**Crystals that contain zinc: volume per atom, formation energy and maximum atomic spin moment**

This table gives volume per atom, formation energy and maximum atomic spin moment for 10 crystals that contain zinc. They were computed in VASP at the PBE level.

```
crystal	volume per atom (Å³)	formation energy (eV/atom)	max. spin moment of an atom (μB)
Zn2Co3Sn (P-3m1)	13.0	0.00	0.00
Li6Zn5Fe2 (I-43m)	14.6	-0.08	2.35
Zn5CuO6 (P-4m2)	12.3	-1.24	0.57
ZnGa11Co4 (P2/m)	15.9	-0.26	0.00
ZnAl3Co12 (P4/mmm)	11.4	-0.11	1.58
Mg2Zn2CdCuO6 (Cm)	12.9	-1.57	0.58
ZnFe6HgC2 (Fm-3m)	11.3	0.11	1.49
Lu2Mn5Zn12 (R-3m)	15.5	-0.10	2.95
Zn2Fe3Ni5 (P4/mmm)	11.6	-0.12	2.69
ZnCu3O4 (Imm2)	11.4	-0.65	0.55
```

The 3 crystals that contain iron have a mean maximum atomic spin moment of 2.18 μB, the others one of 0.89 μB. Here the formation energy shows no consistent relation to the maximum atomic spin moment.